For 15 films that contain nickel, we calculated the work function and maximum atomic spin moment with LDA in VASP, and the results are listed in the table. The crystal structures were relaxed beforehand with a different method, PBE.

```
crystal           crystal structure                     film  work function (eV)  max. spin moment of an atom (μB)
Ni2Cu3Au(001)                     –  13 Å, Ni at the surface               5.430                             0.519
Ni2CuPt(100)                      –   9 Å, Cu at the surface               5.222                             0.620
Ni3Pd(111)               Cu3Au type                    8.4 Å               5.432                             0.687
Ni3Pt(111)               Cu3Au type                   10.6 Å               5.582                             0.691
NiPt(100)                         –   9 Å, Pt at the surface               5.828                             0.771
Ni2PdPt(100)                      –   9 Å, Pd at the surface               5.461                             0.803
Fe4Ni3Ru2(10-10)                  –  10 Å, Ru at the surface               5.115                             2.466
Fe5Ni7Ru2(001)                    –   9 Å, Ru at the surface               4.837                             2.622
Fe2Ni(10-10)                      –  10 Å, Fe at the surface               4.552                             2.764
Fe2NiRu(110)                 P4/mmm                    8.4 Å               5.091                             2.774
Fe2CoNi(100)                   Imm2                    7.4 Å               4.619                             2.851
FeNi(001)                         –   9 Å, Fe at the surface               4.626                             2.879
MnNiGe(11-20)              P6_3/mmc                    8.2 Å               4.988                             2.998
MnFe2CoNi2(001)                P2/m                    6.1 Å               5.060                             3.032
MnCo2Ni(110)                   Pmm2                    8.2 Å               5.073                             3.448
```

In most cases, going to a crystal with a larger maximum atomic spin moment brings a smaller work function. A counterexample is MnCo2Ni(110), which has a larger maximum atomic spin moment than Fe2Ni(10-10) (3.448 μB against 2.764 μB) and still a work function that is larger (5.073 eV against 4.552 eV). It helps to group the crystals. Those that contain platinum, 4 in all, have a mean maximum atomic spin moment of 0.721 μB, while the others come to 2.458 μB. The maximum atomic spin moment runs from 0.519 μB for Ni2Cu3Au(001) up to 3.448 μB for MnCo2Ni(110).